### Exercise on point defects in crystals that contain molybdenum: density of states near the Fermi level, change in volume per atom and distance to the site's neighbours

We start from 11 point defects in crystals that contain molybdenum. For each of them the table gives the density of states near the Fermi level, change in volume per atom and distance to the site's neighbours, calculated at the PBEsol level with VASP 6.6.1.

\begin{tabular}{lrrrrr}
\hline
crystal & crystal structure & defect & DOS within 0.4 eV of the Fermi level (states/eV per atom) & change in volume (\%) & mean distance to neighbours (Å) \\
\hline
HfMoN2 & P-6m2 & 11.1\% V & 0.543 & -0.697 & 2.1302 \\
MoSi2C3 & P3m1 & 25\% In & 0.352 & 7.738 & 2.1597 \\
Hf2MoSiC4 & P3m1 & B-doped, cell of 32 atoms & 0.281 & 0.796 & 2.1621 \\
Nb3Mo3N4 & P4mm & 25\% C & 0.428 & 1.136 & 2.1669 \\
TiVMo2N4 & P-3m1 & 25\% O & 0.547 & 1.220 & 2.1937 \\
WMoN2 & Pmn2\_1 & 12.5\% O & 0.454 & 0.655 & 2.2338 \\
TiMoCN & P3m1 & F-doped, cell of 32 atoms & 0.482 & 0.732 & 2.2896 \\
TaCo6Mo & P4/mmm & Sc-doped, cell of 32 atoms & 1.001 & 0.234 & 2.5657 \\
WMo5 & P2/m & 25\% Ta & 0.558 & 0.336 & 2.7368 \\
Ag2Pt2WMo3 & Pm & 12.5\% Mg & 0.801 & 0.077 & 2.7928 \\
Al4RuMo & Cmmm & Cd-doped, cell of 36 atoms & 0.821 & 1.063 & 2.9060 \\
\hline
\end{tabular}

The density of states near the Fermi level is highest for Sc-doped TaCo6Mo, at 1.001 states/eV per atom, and lowest for B-doped Hf2MoSiC4, at 0.281 states/eV per atom. In most cases, the crystal with the higher density of states near the Fermi level also has the larger distance to the site's neighbours. A counterexample is found in HfMoN2 with 11.1% V and Nb3Mo3N4 with 25% C: 0.543 states/eV per atom against 0.428 states/eV per atom in density of states near the Fermi level, so HfMoN2 with 11.1% V has the higher density of states near the Fermi level, but 2.1302 Å against 2.1669 Å in distance to the site's neighbours, so its distance to the site's neighbours is smaller. Another case that goes against the trend involves TiVMo2N4 with 25% O and F-doped TiMoCN. Although the density of states near the Fermi level of TiVMo2N4 with 25% O (0.547 states/eV per atom) is higher than that of F-doped TiMoCN (0.482 states/eV per atom), the distance to the site's neighbours of TiVMo2N4 with 25% O (2.1937 Å) is smaller than that of F-doped TiMoCN (2.2896 Å). If we take only the 3 crystals that contain carbon, we find a mean density of states near the Fermi level of 0.372 states/eV per atom, compared with 0.644 states/eV per atom for all others.